Given: the density and bulk modulus of 11 crystals of space group R-3m that contain boron, as calculated with PET-OMAD-S in UPET 0.3.1.

| crystal | density (g/cm³) | bulk modulus (GPa) |
|---|---|---|
| Sc2ZrB6 | 4.6 | 194 |
| Ge2B13 | 3.4 | 138 |
| AlB12C2 | 2.6 | 193 |
| WMoB4 | 9.9 | 299 |
| Ta2MoB6 | 10.8 | 269 |
| Ti2AlB6 | 4.1 | 228 |
| TaWB2 | 14.1 | 261 |
| B6Bi | 6.1 | 152 |
| Lu2HfB6 | 10.6 | 211 |
| Zr2HfB6 | 7.9 | 227 |
| Sc2TiB6 | 4.0 | 201 |

- Where the bulk modulus is higher, the density tends to be higher as well.
- Sc2TiB6 and B6Bi go against it. Although the bulk modulus of Sc2TiB6 (201 GPa) is higher than that of B6Bi (152 GPa), its density (4.0 g/cm³) is lower than the 6.1 g/cm³ of B6Bi.
- The bulk modulus ranges from 138 GPa for Ge2B13 to 299 GPa for WMoB4.